Here we have 10 films that contain gallium, and for each one the minimum direct gap, ionisation energy and electron affinity were calculated with PBEsol, using GPAW.

```
crystal	crystal structure	film	minimum direct gap (eV)	ionisation energy (eV)	electron affinity (eV)
Ga2S3(010)	Cc	9.6 Å	1.9	6.218	4.3
Ga3InP4(010)	Cm	9.8 Å	1.3	5.263	4.3
VGaC2(11-20)	P6_3mc	4.9 Å	0.5	4.536	4.2
AlGa2Sb3(110)	C222_1	5.8 Å	0.6	4.465	4.1
GaAgTe2(110)	I-42d	8.9 Å	1.3	5.169	3.9
AlGa3Sb4(010)	Cm	4.3 Å	1.3	4.930	3.9
GaIn2P3(010)	Imm2	12.1 Å	1.2	5.054	3.9
GaInAsP(11-20)	P3m1	4.1 Å	1.8	5.434	3.7
Ga3Sb2P(11-20)	P3m1	4.2 Å	1.6	4.963	3.6
Li2Ga2S3O(11-20)	–	8 Å, O at the surface	2.2	5.677	3.5
```

Li2Ga2S3O(11-20) comes out with the largest minimum direct gap in the table, 2.2 eV, while VGaC2(11-20) has the smallest, 0.5 eV. The minimum direct gap and the ionisation energy go the same way on the whole, in that the larger the one, the higher the other, as a rule rather than without fail. An exception is AlGa3Sb4(010): its minimum direct gap is larger than that of GaIn2P3(010) (1.3 eV against 1.2 eV), yet its ionisation energy is lower (4.930 eV against 5.054 eV).